Crystals of space group Pm-3m: elastic constant C11, formation energy and elastic constant C12

Using UPET, the elastic constant C11, formation energy and elastic constant C12 were calculated at the PET-OMAD-S level for 20 crystals of space group Pm-3m, and the values are summarised in the following table.

| crystal | C11 (GPa) | formation energy (eV/atom) | C12 (GPa) |
|---|---|---|---|
| Te5Se3 | 122.2 | 0.0259 | 43.71 |
| Sc3GaSi | 175.0 | -0.1939 | 2.47 |
| Sc3GaGe | 180.7 | -0.2122 | 6.37 |
| Sc3PbC | 219.7 | -0.7581 | 36.16 |
| Sc3GaC | 222.9 | -0.7155 | 34.60 |
| YIn3N4 | 277.9 | -0.3303 | 98.98 |
| Ti3AlB | 293.5 | -0.3992 | 48.09 |
| YGa3N4 | 295.9 | -0.3805 | 101.32 |
| HfIn3N4 | 301.0 | -0.2761 | 125.55 |
| YRh3B | 337.6 | -0.7856 | 112.15 |
| CaB6 | 404.0 | -0.3965 | 10.96 |
| Hf3InN4 | 466.5 | -1.2928 | 110.87 |
| Sc3NbN4 | 499.8 | -1.9441 | 94.50 |
| Ti4CN3 | 587.3 | -1.7391 | 126.71 |
| HfNb3CN3 | 614.5 | -1.2474 | 111.40 |
| HfTa3C4 | 633.2 | -0.7920 | 117.97 |
| HfNb3N4 | 645.8 | -1.3677 | 140.53 |
| Nb3MoN4 | 649.0 | -0.9480 | 183.87 |
| HfTa3CN3 | 667.1 | -1.2133 | 123.70 |
| Ta4C3N | 672.2 | -0.8003 | 127.50 |

Broadly speaking, the elastic constant C11 follows the elastic constant C12: where one is higher, the other is usually higher. YIn3N4 and CaB6 depart from this pattern: with 98.98 GPa against 10.96 GPa, YIn3N4 has the higher elastic constant C12, yet its elastic constant C11 of 277.9 GPa is lower than the 404.0 GPa found for CaB6. A further exception is HfIn3N4: its elastic constant C12 of 125.55 GPa is higher than that of Sc3NbN4 (94.50 GPa), yet its elastic constant C11, 301.0 GPa, is lower than the 499.8 GPa found for Sc3NbN4. Ta4C3N shows the highest elastic constant C11 (672.2 GPa) and Te5Se3 the lowest (122.2 GPa).